## Crystals of four elements: effective electron mass and band gap

Calculated with LDA in CP2K 2026.2, the effective electron mass and band gap of 16 crystals of four elements are set out below. All crystal structures were relaxed beforehand with PBE.

```
crystal     structure  electron mass (mₑ)  band gap (eV)
BiSbTe2S         C2/m                0.15           0.34
ScZn4InO7    P6_3/mmc                0.20           1.08
Na2AgBi3S6       C2/m                0.21           0.62
Y2ScAl3N6        Pmmm                0.23           0.69
Y2Sc3In3N8       Cmm2                0.25           1.17
YSc2In2N5        Imm2                0.26           0.87
Mg2SiSnN4         I-4                0.26           2.19
Al5GaAs3P3       P31m                0.33           1.25
Sc4AlGa3N8         Pm                0.35           2.59
Sc4AlInN6        Pmmn                0.37           0.83
Sc4AlInN6          C2                0.40           0.96
RbGaSiO4         P6_3                0.44           3.64
RbAlSiO4         P6_3                0.46           4.25
RbScSiO4         P6_3                0.52           4.00
CaLaAlO4         I4mm                0.55           2.89
YAl4BN6          P3m1                1.57           2.61
```

The effective electron mass ranges from 0.15 mₑ for BiSbTe2S to 1.57 mₑ for YAl4BN6. Where the band gap is larger, the effective electron mass is generally larger too.

Compare Y2Sc3In3N8 with Sc4AlInN6 (Pmmn): the band gap is 1.17 eV for Y2Sc3In3N8 and 0.83 eV for Sc4AlInN6 (Pmmn), so larger for Y2Sc3In3N8, whereas the effective electron mass of Y2Sc3In3N8, 0.25 mₑ, is smaller than that of Sc4AlInN6 (Pmmn), 0.37 mₑ. Sc4AlGa3N8 and YAl4BN6 have nearly the same band gap (2.59 eV and 2.61 eV) but clearly different effective electron masses (0.35 mₑ and 1.57 mₑ).